The table below lists the Fermi velocity and lattice parameter a of 17 crystals with the Heusler structure, all of which I calculated with r2SCAN+rVV10 in VASP.

```
crystal	mean Fermi velocity (×10⁵ m/s)	a (Å)
LiPd2Sn	9.20	6.2700
Lu2MgGa	4.48	7.0895
HfAlNi2	4.07	6.0200
MnCo2Ge	5.40	5.6749
LiAl2Pt	10.39	6.0358
Co2CuSn	3.17	5.8594
LiIr2Sn	10.41	6.1518
NiAg2Sn	6.95	6.4166
TiCo2Ge	4.27	5.7954
ZrZnAg2	6.05	6.5349
Lu2MgAl	4.94	7.1493
Zn2AgAu	14.92	6.2619
HfNi2Sn	4.22	6.2047
LiGa2Pt	11.06	6.0866
Li2AgAu	10.17	6.1715
TiNbRu2	3.45	6.2330
CuPd2Sn	9.72	6.2525
```

The lattice parameter a ranges from 5.6749 Å for MnCo2Ge to 7.1493 Å for Lu2MgAl. Comparing the lattice parameter a with the Fermi velocity, I did not see a consistent pattern in these crystals. Although the lattice parameter a of TiNbRu2 (6.2330 Å) hardly differs from that of CuPd2Sn (6.2525 Å), the Fermi velocity is 3.45 ×10⁵ m/s in one case and 9.72 ×10⁵ m/s in the other.